Mean nearest-neighbour distance and effective hole mass across a set of crystals that contain tin

The values in this table were calculated, not taken from elsewhere: mean nearest-neighbour distance and effective hole mass for 10 crystals that contain tin, from WC runs in SIESTA.

| crystal | mean nearest-neighbour distance (Å) | hole mass (mₑ) |
|---|---|---|
| K2Sn2O3 (I2_13) | 2.30 | 0.183 |
| MgSnO3 (R-3) | 2.07 | 1.924 |
| MgSn3O4 (P2_1/m) | 2.14 | 2.577 |
| SiGeSn2O8 (Pmmm) | 1.92 | 1.770 |
| GeSn3Se8 (C2) | 2.51 | 0.341 |
| Mg2Ge3Sn3O8 (Pm) | 2.04 | 1.673 |
| SnSiO4 (I4_1/amd) | 1.72 | 2.327 |
| SnC (P6_3mc) | 2.20 | 0.208 |
| TiSnPb2O6 (R3m) | 2.09 | 0.673 |
| WSnO5 (Pm) | 1.91 | 1.984 |

Of all the crystals in the table, GeSn3Se8 came out with the largest mean nearest-neighbour distance, 2.51 Å, while SnSiO4 came out with the smallest mean nearest-neighbour distance, 1.72 Å. There was a general tendency for a larger mean nearest-neighbour distance to go with a smaller effective hole mass. One exception was MgSn3O4: its mean nearest-neighbour distance was larger than that of SiGeSn2O8 (2.14 Å against 1.92 Å), yet its effective hole mass was larger (2.577 mₑ against 1.770 mₑ). A close pair in mean nearest-neighbour distance was MgSnO3 and TiSnPb2O6, at 2.07 Å and 2.09 Å. Their effective hole mass was not close at all: 1.924 mₑ and 0.673 mₑ.

Calculations of this kind did not show whether all of these crystals can be made, and some of them exist only on paper.